I calculated the band gap and volume per atom of 11 crystals of space group P-6m2 that contain selenium with r2SCAN in GPAW 26.7.0 and list the results in the table below.

\begin{tabular}{lrr}
\hline
crystal & band gap (eV) & volume per atom (Å³) \\
\hline
Li6SeC & 0.00 & 13.4 \\
MgCdSe2 & 0.77 & 26.2 \\
MgZnSe2 & 0.53 & 23.5 \\
Cd4Sb2Se & 0.00 & 33.7 \\
Cd4As2Se & 0.00 & 29.4 \\
Y4As2Se3 & 0.00 & 27.7 \\
Cd2SeS & 0.73 & 21.9 \\
Ca4As2Se & 0.38 & 37.0 \\
Sc2BeP2Se & 0.84 & 22.3 \\
MgCuSe2 & 0.00 & 22.2 \\
Na4SrSeC & 0.00 & 24.5 \\
\hline
\end{tabular}

The volume per atom ranges from 13.4 Å³ for Li6SeC to 37.0 Å³ for Ca4As2Se. In these data, knowing the band gap of a crystal says little about its volume per atom. The 3 crystals that contain arsenic have a mean volume per atom of 31.4 Å³, against 23.5 Å³ for the rest.